The table lists the surface energy and work function of 12 films with (001) faces. All values come from calculations with r2SCAN+SOC in the unnamed code.

| crystal | crystal structure | film | surface energy (J/m²) | work function (eV) |
|---|---|---|---|---|
| HfC(001) | rock salt | 7.0 Å | 1.91 | 3.8 |
| HfTi4N4(001) | I4/m | 4.2 Å | 1.63 | 2.7 |
| Nb(001) | bcc | 8.2 Å | 2.43 | 3.5 |
| Nb2W(001) | I4/mmm | 14.6 Å | 2.61 | 3.9 |
| Pd(001) | fcc | 9.8 Å | 1.74 | 5.1 |
| ThB12(001) | Fm-3m | 3.8 Å | 3.39 | 5.0 |
| HfTa2C3(001) | I4/mmm | 13.5 Å | 1.75 | 3.6 |
| Cu3Sn(001) | Pmmn | 14.3 Å | 0.89 | 4.6 |
| CaRu4Sn6(001) | I-42m | 9.8 Å | 1.47 | 4.7 |
| Hf2TiCN2(001) | I4/mmm | 20.6 Å | 1.15 | 2.3 |
| Pt(001) | fcc | 7.9 Å | 2.08 | 5.6 |
| InTe(001) | rock salt | 18.9 Å | 0.26 | 4.4 |

No crystal here exceeds Pt(001) in work function (5.6 eV), and none falls below Hf2TiCN2(001) (2.3 eV). The table reveals no clear link between the work function and the surface energy. Compare Pd(001) and ThB12(001). Their work functions almost agree, 5.1 eV against 5.0 eV, but their surface energies differ clearly, 1.74 J/m² against 3.39 J/m². A mean work function of 3.1 eV holds for the 4 crystals that contain hafnium, against 4.6 eV for the rest.